## Calculated bulk modulus and band gap of crystals of four elements

The values in the table were not taken from experiment but calculated with r2SCAN in VASP 6.6.1: they gave the bulk modulus and band gap of 18 crystals of four elements. Only the mean atomic mass was independent of the calculations, being fixed by the formula of each crystal. It should be kept in mind that calculations like these do not show whether all of these crystals can be made. Some exist only on paper.

| crystal | mean atomic mass (u) | bulk modulus (GPa) | band gap (eV) |
|---|---|---|---|
| YSc2AlN4 (R-3m) | 32.73 | 206.6 | 0.56 |
| Nb4Co4Si3Ge (P-43m) | 63.69 | 205.6 | 1.08 |
| Al4CN2O (I-42m) | 20.49 | 189.3 | 2.46 |
| TiAlCuPt (F-43m) | 83.37 | 180.1 | 0.00 |
| LaNbGe2O8 (I-4m2) | 42.09 | 177.6 | 2.85 |
| Ba2InOsO6 (Fm-3m) | 67.57 | 161.0 | 1.01 |
| Zr2HfAlN (Cmcm) | 80.39 | 151.8 | 0.00 |
| Ba2YTaO6 (Fm-3m) | 64.05 | 151.3 | 3.98 |
| YScC3N6 (Cm) | 23.09 | 116.8 | 2.37 |
| Ga2InAs2P (Imm2) | 72.51 | 71.3 | 0.94 |
| GaInAsP (Pmm2) | 72.61 | 71.0 | 0.72 |
| AlGaIn2As4 (P-4m2) | 78.25 | 66.2 | 0.72 |
| Ga2CuAgSe4 (I-4) | 78.34 | 63.9 | 0.56 |
| CdSnAsP (Cc) | 84.25 | 60.0 | 0.34 |
| Al2In2BiAs3 (Pm) | 89.67 | 58.0 | 0.31 |
| Sn3PbSeS3 (P4/mmm) | 92.31 | 58.0 | 0.00 |
| Au2HgSiTe4 (I-42m) | 141.63 | 51.9 | 0.00 |
| GaInAg2Te4 (I-4) | 113.84 | 44.1 | 0.64 |

When the crystals were compared by bulk modulus and by mean atomic mass, a higher bulk modulus was mostly matched by a lower mean atomic mass. For TiAlCuPt compared with YScC3N6, the tendency was reversed. The bulk modulus was 180.1 GPa against 116.8 GPa, while the mean atomic mass was 83.37 u against 23.09 u, so TiAlCuPt had the higher bulk modulus and still the higher mean atomic mass. Another departure appeared when Zr2HfAlN was compared with Ga2InAs2P. Although Zr2HfAlN had a higher bulk modulus (151.8 GPa versus 71.3 GPa), the mean atomic mass we obtained for it, 80.39 u, was higher than that of Ga2InAs2P, which was 72.51 u. Averaged over the 5 crystals that contain gallium, the bulk modulus was 63.3 GPa. The remaining crystals averaged 136.0 GPa. The bulk modulus was highest for YSc2AlN4 and lowest for GaInAg2Te4, with values of 206.6 GPa and 44.1 GPa.